None of the values in this table are measured. The maximum shift of a host atom and outward shift of the neighbours of these 12 point defects in crystals that contain sulfur come from PBE+D3(BJ) calculations carried out in GPAW.

| crystal | crystal structure | defect | max. shift of a host atom (Å) | mean outward shift of neighbours (Å) |
|---|---|---|---|---|
| Ga3InSe3S | P3m1 | Ga vacancy (site 1 of 3), cell of 31 atoms | 1.111 | -0.59 |
| TaMoSe2S2 | P3m1 | Mo vacancy, cell of 23 atoms | 0.439 | 0.03 |
| In4Se3S | P3m1 | Se vacancy (site 2 of 3), cell of 31 atoms | 0.274 | -0.27 |
| Ga4Se3S | P3m1 | Se vacancy (site 2 of 3), −2.4% biaxial strain in the (0001) plane, cell of 31 atoms | 0.263 | -0.25 |
| TaMoS4 | P-3m1 | S-on-Mo antisite, cell of 36 atoms | 0.161 | 0.09 |
| Ga2TeS | P-6m2 | Ga-on-S antisite, +1.5% biaxial strain in the (0001) plane, cell of 32 atoms | 0.125 | 0.02 |
| TaWMo2S8 | P-6m2 | S vacancy (site 2 of 4), cell of 35 atoms | 0.076 | 0.01 |
| WMoTeS3 | P3m1 | Mo vacancy, cell of 23 atoms | 0.054 | 0.02 |
| MoSeS | P3m1 | Se vacancy (site 3 of 4), cell of 35 atoms | 0.037 | -0.03 |
| TaMoSe3S | P3m1 | Se-on-S antisite, cell of 24 atoms | 0.029 | 0.03 |
| MoS2 | P6_3/mmc | Mo vacancy, cell of 23 atoms | 0.028 | -0.02 |
| WMoSeS3 | P3m1 | W-on-Mo antisite, cell of 24 atoms | 0.005 | 0.00 |

Of all the crystals listed, the S-on-Mo antisite in TaMoS4 has the largest outward shift of the neighbours (0.09 Å) and the Ga vacancy in Ga3InSe3S the smallest (-0.59 Å). If you look for a link between maximum shift of a host atom and outward shift of the neighbours in these data, you will not find a clear one.